## The gap between filled and empty levels, defect formation energy and outward shift of the neighbours of point defects in crystals that contain nitrogen from calculation

Below are the gap between filled and empty levels, defect formation energy and outward shift of the neighbours of 8 point defects in crystals that contain nitrogen, obtained from r2SCAN+rVV10 calculations in the unnamed plane-wave code.

```
crystal       crystal structure                                             defect  gap between filled and empty levels (eV)  defect formation energy (eV)  mean outward shift of neighbours (Å)
B6PN5                      P31m          B vacancy (next to 3 N), cell of 35 atoms                                       0.6                          3.94                                 0.317
Mg3BN3                   P4/mmm         Mg vacancy (4-fold site), cell of 55 atoms                                       0.0                          4.84                                 0.086
Y3Sc4InN8                  Pmmm                 Y-on-Sc antisite, cell of 32 atoms                                       0.6                          0.21                                 0.070
BN                  zinc blende                        N vacancy, cell of 31 atoms                                       0.0                          5.76                                 0.052
Sc3Ga2InN6                   Cm  Sc-on-Ga antisite (site 1 of 2), cell of 24 atoms                                       1.6                         −4.01                                 0.035
Ga3In2N5                    R3m          N vacancy (site 5 of 5), cell of 29 atoms                                       0.0                          3.76                                 0.019
Al3Ga5N8                   P3m1  Al-on-Ga antisite (site 5 of 5), cell of 48 atoms                                       3.0                         −1.95                                −0.050
Zr2TiSnN4Cl4               Fmm2                Ti-on-Zr antisite, cell of 36 atoms                                       1.7                          0.73                                −0.053
```

Crystals with a higher defect formation energy tend to have a smaller gap between filled and empty levels. Compared with the N vacancy in Ga3In2N5, the B vacancy in B6PN5 has a higher defect formation energy (3.94 eV against 3.76 eV) but a larger gap between filled and empty levels (0.6 eV against 0.0 eV), contrary to the trend.

The defects are neutral, and their energies refer to atoms exchanged with the pure elements.